Electron affinity and band gap computed for films that contain tellurium

For 9 films that contain tellurium, the electron affinity and band gap were calculated at the LAK level using VASP. The results are collected in the following table. All structures had been relaxed with r2SCAN before these calculations were made.

```
crystal          crystal structure                     film  electron affinity (eV)  band gap (eV)
Rb2TeCl6(111)                Fm-3m                   18.3 Å                   3.358          2.928
SrTe(001)                        –  13 Å, Sr at the surface                   2.408          2.379
ZnTe(110)              zinc blende                   17.1 Å                   3.145          2.208
Cd3Te2Se(010)                 Imm2                   13.5 Å                   3.964          1.637
SnPbTeSe(100)               P4/nmm                    8.8 Å                   3.627          0.786
Pb3TeSe2(001)                 Immm                   19.8 Å                   3.849          0.733
Ge2BiSbTe5(010)                 Cm                   12.1 Å                   3.857          0.689
GeTe(11-20)                    R3m                    4.2 Å                   4.025          0.641
InBiTe2(11-20)                R-3m                    9.0 Å                   3.764          0.363
```

As a rule, though not without exception, a crystal with a larger band gap has a smaller electron affinity. The trend does not hold for every pair. Cd3Te2Se(010) has the larger band gap (1.637 eV against 0.363 eV), yet its electron affinity is larger than that of InBiTe2(11-20) (3.964 eV against 3.764 eV). The largest electron affinity in the table belongs to GeTe(11-20), with 4.025 eV. The smallest belongs to SrTe(001), with 2.408 eV.